This table gives calculated values of the Debye temperature, volume per atom and elastic constant C12 for 9 crystals that contain strontium. The calculations were carried out with optB88-vdW in SIESTA 5.4.2.

| crystal | elastic Debye temperature (K) | volume per atom (Å³) | C12 (GPa) |
|---|---|---|---|
| Sr3SnO (Pm-3m) | 311.05 | 27.219 | 24.9 |
| Sr2NF (R-3m) | 368.82 | 18.899 | 35.2 |
| BaSrF4 (R-3m) | 325.50 | 17.865 | 58.5 |
| SrPbF4 (R-3m) | 265.79 | 16.758 | 59.7 |
| SrF2 (fluorite) | 371.36 | 16.532 | 46.0 |
| K2SrSb2O7 (I4/mmm) | 438.72 | 14.943 | 39.8 |
| SrZnO2 (P4/mmm) | 446.89 | 14.171 | 139.5 |
| SrCuO2 (P4/mmm) | 482.72 | 13.573 | 116.9 |
| SrTaO3 (cubic perovskite) | 472.46 | 13.292 | 88.8 |

In this set, SrCuO2 stands at the top in Debye temperature, with 482.72 K, and SrPbF4 at the bottom, with 265.79 K. In general, the volume per atom is smaller where the Debye temperature is higher, with some exceptions. The comparison of Sr2NF with SrPbF4 runs against this pattern. Although Sr2NF has a higher Debye temperature (368.82 K versus 265.79 K), its volume per atom of 18.899 Å³ is larger than that of SrPbF4 (16.758 Å³).